Here you'll find 8 crystals that contain bismuth. For each, the degree of spin polarisation near the Fermi level, density of states near the Fermi level and maximum atomic spin moment were calculated with PBEsol in CP2K 2026.2.

| crystal | structure | degree of spin polarisation (%) | DOS within 0.2 eV of the Fermi level (states/eV per atom) | max. spin moment of an atom (μB) |
|---|---|---|---|---|
| MnBi | NiAs type | 0.9 | 0.467 | 4.0 |
| TiFe2BiO6 | R3 | 20.1 | 0.749 | 3.8 |
| LaFe2BiO6 | P4/mmm | 61.0 | 0.479 | 2.7 |
| LaV2BiO6 | R32 | 92.8 | 0.605 | 1.9 |
| BiVO4 | P-4m2 | 59.5 | 0.508 | 1.1 |
| LaRuBi2O6 | R3 | 93.8 | 0.435 | 0.8 |
| ScRuBi2O6 | R3 | 91.6 | 0.396 | 0.8 |
| AlRuBi2O6 | R-3 | 88.3 | 0.423 | 0.8 |

- At 93.8 %, the degree of spin polarisation near the Fermi level of LaRuBi2O6 is the highest degree of spin polarisation near the Fermi level here. The lowest degree of spin polarisation near the Fermi level is that of MnBi, at 0.9 %.
- There is a general tendency here: the degree of spin polarisation near the Fermi level is mostly lower where the maximum atomic spin moment is larger.
- Compare LaV2BiO6 with AlRuBi2O6. Although the maximum atomic spin moment of LaV2BiO6 is larger (1.9 μB against 0.8 μB), its degree of spin polarisation near the Fermi level is higher, at 92.8 % against 88.3 %.
- The mean degree of spin polarisation near the Fermi level is 91.2 % across the 3 crystals that contain ruthenium, compared with 46.9 % across the others.